**Calculated mean nearest-neighbour distance, formation energy and density in crystals of space group R3m**

Calculated mean nearest-neighbour distance, formation energy and density are given here for 19 crystals of space group R3m. The method is PBEsol, and the program is Quantum ESPRESSO 7.5.

```
crystal      mean nearest-neighbour distance (Å)  formation energy (eV/atom)  density (g/cm³)
Si12GeSn                                    2.37                      0.0534             2.98
Si3Ge                                       2.36                      0.0097             3.16
Si3Sn                                       2.41                      0.1311             3.61
ZrSiC2                                      1.97                      0.0221             4.52
GaBAsP                                      2.09                     -0.1138             4.61
SiGe3C                                      2.16                      0.4664             4.83
MgHgS2                                      2.47                     -0.7929             5.01
Zn2Cd3Se2S3                                 2.42                     -0.6470             5.04
MgZn4Te2Se3                                 2.49                     -0.6331             5.10
In2SbP                                      2.62                     -0.0861             5.34
ZrC                                         2.17                     -0.2775             5.37
AlIn4Sb3As2                                 2.69                     -0.1158             5.39
MgScGa3CdO8                                 2.01                     -2.2294             5.43
GeSnSeS                                     2.73                     -0.3488             5.51
In7Sb3As4                                   2.68                     -0.1144             5.63
Cd4Te3Se                                    2.75                     -0.4028             5.77
CdO                                         2.19                     -1.0026             6.56
Hf3VC2N2                                    2.20                     -1.3085            12.00
HfW4CN4                                     2.15                     -0.3134            15.77
```

The formation energy and the density tend to move in opposite directions in this table. The tendency fails for In7Sb3As4 and MgHgS2. The formation energy is -0.1144 eV/atom for In7Sb3As4 and -0.7929 eV/atom for MgHgS2. The density is 5.63 g/cm³ for In7Sb3As4 and 5.01 g/cm³ for MgHgS2, so that of In7Sb3As4 is higher. The tendency also fails for HfW4CN4 and MgScGa3CdO8. HfW4CN4 has the higher formation energy, with -0.3134 eV/atom compared with -2.2294 eV/atom. Its density of 15.77 g/cm³ is nonetheless higher than the value of 5.43 g/cm³ for MgScGa3CdO8. The formation energy is highest for SiGe3C (0.4664 eV/atom). It is lowest for MgScGa3CdO8 (-2.2294 eV/atom). In the table, 3 crystals contain magnesium. Their mean formation energy is -1.2185 eV/atom, against -0.2530 eV/atom for the rest.